### Elastic constant C12, lattice parameter c and longitudinal speed of sound across crystals of space group I-42d

Here are calculated elastic constant C12, lattice parameter c and longitudinal speed of sound for 9 crystals of space group I-42d. The calculations were done with SevenNet-l3i5+D3(BJ) in SevenNet.

```
crystal  C12 (GPa)  c (Å)  longitudinal speed of sound (km/s)
ZnPbP2        44.3  11.67                               3.832
AlAgS2        67.4  10.32                               4.782
AlInP2        54.0  11.31                               5.603
LiGaSe2       29.4  10.84                               3.712
GaAgTe2       38.8  12.07                               3.052
AgInTe2       34.7  12.83                               2.950
AgGaS2        64.4  10.37                               4.282
InAlSb2       40.5  12.67                               3.675
AlInAs2       48.4  11.78                               4.459
```

Crystals with a higher longitudinal speed of sound mostly have a higher elastic constant C12 as well, though not in every case. One exception is LiGaSe2: its longitudinal speed of sound is higher than that of GaAgTe2 (3.712 km/s against 3.052 km/s), yet its elastic constant C12 is lower (29.4 GPa against 38.8 GPa).

For the crystals that contain aluminium, 4 in all, the longitudinal speed of sound averages 4.630 km/s. For the remaining ones it averages 3.566 km/s. Of all entries, AlInP2 has the highest longitudinal speed of sound, at 5.603 km/s, and AgInTe2 has the lowest, at 2.950 km/s.